### Calculated Fermi velocity and mean nearest-neighbour distance of crystals of four elements

Using the unnamed code with r2SCAN, I obtained Fermi velocity and mean nearest-neighbour distance for 10 crystals of four elements. These are listed in the table. These calculations do not show whether all of these crystals can be made, and some of them exist only on paper.

| crystal | mean Fermi velocity (×10⁵ m/s) | mean nearest-neighbour distance (Å) |
|---|---|---|
| MgScTlAg (F-43m) | 7.201 | 2.9899 |
| LiCdAuSn (F-43m) | 10.823 | 2.9216 |
| PtPbTeSe (P4/mmm) | 9.559 | 2.8845 |
| ZrAlCuAg (P4mm) | 4.742 | 2.6801 |
| GaAuPdSb (P3m1) | 8.802 | 2.6749 |
| ZrTaSiN (R3m) | 3.709 | 2.3252 |
| TaMoCS (P3m1) | 5.358 | 2.3028 |
| AlWAsC (P3m1) | 6.375 | 2.1263 |
| VWCO (R3m) | 4.437 | 2.0744 |
| CdGeCO (P3m1) | 3.150 | 2.0155 |

On the whole, a higher Fermi velocity goes with a larger mean nearest-neighbour distance in this table. This does not hold for PtPbTeSe and MgScTlAg. Although PtPbTeSe has the higher Fermi velocity (9.559 ×10⁵ m/s against 7.201 ×10⁵ m/s), its mean nearest-neighbour distance of 2.8845 Å is smaller than that of MgScTlAg, 2.9899 Å. I find the largest mean nearest-neighbour distance for MgScTlAg (2.9899 Å) and the smallest for CdGeCO (2.0155 Å).